### Calculated change in volume per atom, maximum gap near the Fermi level and distance to the site's neighbours of point defects in crystals that contain indium

We calculate the change in volume per atom, maximum gap near the Fermi level and distance to the site's neighbours of 8 point defects in crystals that contain indium. We use r2SCAN+D3(BJ) and run the calculations in VASP. The table below shows the results.

```
crystal      crystal structure                      defect  change in volume (%)  max. gap near the Fermi level (eV)  mean distance to neighbours (Å)
GaInTeSe                   R3m                    14.3% Pb                  1.87                                 0.5                           2.9791
GaIn3Se4                  P3m1                     6.25% I                  1.81                                 0.7                           2.9587
InSe                       R3m  Lu-doped, cell of 28 atoms                  1.24                                 1.0                           2.7552
InSiTe3                  P-31m  Bi-doped, cell of 30 atoms                 −0.55                                 0.2                           2.6525
GaIn3TeSe3                P3m1  Sb-doped, cell of 32 atoms                  0.89                                 0.2                           2.6330
InTe                       R3m   P-doped, cell of 28 atoms                 −2.81                                 0.5                           2.5269
GaInS2                   P-3m1                      25% As                  2.67                                 0.3                           2.3963
Ga4In2Se3S3                 Cm                    8.33% Si                 −0.21                                 1.2                           2.3317
```

The 4 crystals that contain tellurium have a mean maximum gap near the Fermi level of 0.3 eV. The others have a mean of 0.8 eV. In this table the change in volume per atom and the maximum gap near the Fermi level show no clear relation.